This table holds band gaps for 7 crystals of space group R32. The values come from PBEsol calculations in SIESTA 5.4.2. The structures were relaxed beforehand with PBE. The mean atomic mass is not a calculated result but follows from the formula.

```
crystal	mean atomic mass (u)	band gap (eV)
TiAl2BiO6	41	0.0
Li5Bi	41	0.0
BaAl2SnO6	41	0.3
BaZrAl2O6	38	3.0
SrZrAl2O6	33	3.4
CaZrAl2O6	28	3.6
MgZrAl2O6	27	3.7
```

Crystals with a higher mean atomic mass mostly have a smaller band gap.